# Films that contain germanium and their ionisation energy, minimum direct gap and electron affinity

So far, 13 films that contain germanium have been calculated with PBE+D3(BJ) in VASP 6.6.1, and their ionisation energy, minimum direct gap and electron affinity are listed in the table. These results rest on structures relaxed earlier with PBE.

```
crystal	crystal structure	film	ionisation energy (eV)	minimum direct gap (eV)	electron affinity (eV)
Ge2N2O(010)	Cmc2_1	5.8 Å	6.40	1.417	5.0
ZnGeP2(110)	I-42d	3.9 Å	5.70	1.372	4.4
SiGeO4(100)	Cmmm	12.3 Å	8.03	2.576	5.5
Ge2SnPb(11-20)	P3m1	8.9 Å	4.41	0.519	4.2
Si2GeSn3(010)	Imm2	8.6 Å, H-capped	4.25	0.181	4.1
Si3GeC2(100)	Imm2	9.7 Å	5.24	0.703	4.7
SnGeSiC(11-20)	P3m1	3.8 Å	4.73	0.760	4.0
Si2Ge2SnC(010)	Cm	7.4 Å	4.58	0.396	4.3
GeO2(0001)	P3_121	7.7 Å	8.22	2.574	5.7
SrCaGe(001)	Pnma	18.4 Å	2.52	0.169	2.4
GeSnO4(001)	P2/c	7.6 Å	7.33	0.825	6.5
Ge5Sn5H4(110)	–	11 Å, H-capped, H at the surface	4.47	0.329	4.1
Al8SiGeC4(11-20)	–	7 Å, Ge at the surface	4.17	0.527	3.9
```

Where the electron affinity is larger, the ionisation energy is usually higher too. For Ge2SnPb(11-20) and SnGeSiC(11-20), things go the other way: Ge2SnPb(11-20) leads in electron affinity with 4.2 eV against 4.0 eV, but its ionisation energy is lower, at 4.41 eV compared with 4.73 eV.